Calculated density, basal-plane product of resistivity and mean free path and Drude plasma energy of crystals that contain ruthenium

Here we look at 8 crystals that contain ruthenium. For each one, the density, basal-plane product of resistivity and mean free path and Drude plasma energy were calculated with PBEsol, using Quantum ESPRESSO 7.5.

```
crystal            density (g/cm³)  basal-plane product of resistivity and mean free path (×10⁻¹⁶ Ω m²)  Drude plasma energy (eV)
Al3NiIrRu (P4mm)              9.38                                                                 12.5                       4.6
TiAlNiRu (P4mm)               7.42                                                                 12.0                       3.6
NiRuSi4 (P4/mmm)              5.43                                                                 11.2                       5.1
TiNbRu2 (P4/mmm)              9.66                                                                  9.1                       4.8
Al3PtRu2 (P4/mmm)             9.84                                                                  9.0                       5.4
Al3CoRu2 (P-3m1)              7.51                                                                  8.8                       5.5
CoRu (WC type)               11.18                                                                  5.2                       6.7
CuRu (WC type)               10.83                                                                  4.2                       7.3
```

The highest density in this table is that of CoRu, 11.18 g/cm³, while the lowest is that of NiRuSi4, 5.43 g/cm³. The basal-plane product of resistivity and mean free path and the density tend to move in opposite directions in this table, although not without exception. Compare Al3NiIrRu with NiRuSi4. Although Al3NiIrRu has the larger basal-plane product of resistivity and mean free path of the two (12.5 ×10⁻¹⁶ Ω m² and 11.2 ×10⁻¹⁶ Ω m²), its density of 9.38 g/cm³ is higher than the 5.43 g/cm³ of NiRuSi4. TiNbRu2 and Al3CoRu2 form another exception: TiNbRu2 has the larger basal-plane product of resistivity and mean free path (9.1 ×10⁻¹⁶ Ω m² against 8.8 ×10⁻¹⁶ Ω m²), yet its density of 9.66 g/cm³ is higher than that of Al3CoRu2, which is 7.51 g/cm³.